# Calculated gap between filled and empty levels and defect formation energy for a set of point defects in crystals that contain magnesium

For 15 point defects in crystals that contain magnesium, gap between filled and empty levels and defect formation energy were calculated with PBE in GPAW 26.7.0 and are tabulated below.

```
crystal,crystal structure,defect,gap between filled and empty levels (eV),defect formation energy (eV)
MgO,wurtzite,"O vacancy, cell of 35 atoms",2.2,0.840
Mg3ZnO4,Pm-3m,"Zn-on-Mg antisite, cell of 32 atoms",2.1,2.814
MgTe,wurtzite,"Te interstitial, cell of 37 atoms",1.7,3.151
MgZn7O8,Pm,"O vacancy (site 2 of 8), cell of 31 atoms",1.6,4.156
MgZnGeO4,I2_12_12_1,"Ge-on-Zn antisite, cell of 28 atoms",1.4,1.825
MgZn4O5,Cm,"Mg-on-Zn antisite (site 1 of 4), cell of 30 atoms",1.2,-2.394
MgZn2O3,P3m1,"O vacancy (site 5 of 6), cell of 35 atoms",0.9,4.250
MgF2,P4_2/mnm,"F vacancy, cell of 23 atoms",0.5,6.738
Mg4SiGe,R-3m,"Ge-on-Mg antisite (next to 3 Ge and 1 Si), +1.6% biaxial strain in the (0001) plane, cell of 24 atoms",0.0,1.065
Mg2ZnAsP,P3m1,"As-on-Zn antisite, cell of 30 atoms",0.0,2.110
SrMg2As2,P-3m1,"Sr interstitial, −3% biaxial strain in the (0001) plane, cell of 31 atoms",0.0,3.287
MgSnP2,I-42d,"P vacancy, cell of 31 atoms",0.0,1.801
Mg2ZnS3,Immm,"Mg vacancy, cell of 29 atoms",0.0,4.759
Mg3Al2N4,C2/c,"Al interstitial, cell of 37 atoms",0.0,5.901
Mg3PN,Pnma,"H interstitial, cell of 41 atoms",0.0,1.598
```

Sorting by gap between filled and empty levels reveals no consistent pattern in the defect formation energy. The defect formation energy is highest for the F vacancy in MgF2, at 6.738 eV, and lowest for the Mg-on-Zn antisite in MgZn4O5, at −2.394 eV.

Only neutral defects are considered, with atoms exchanged with the pure elements.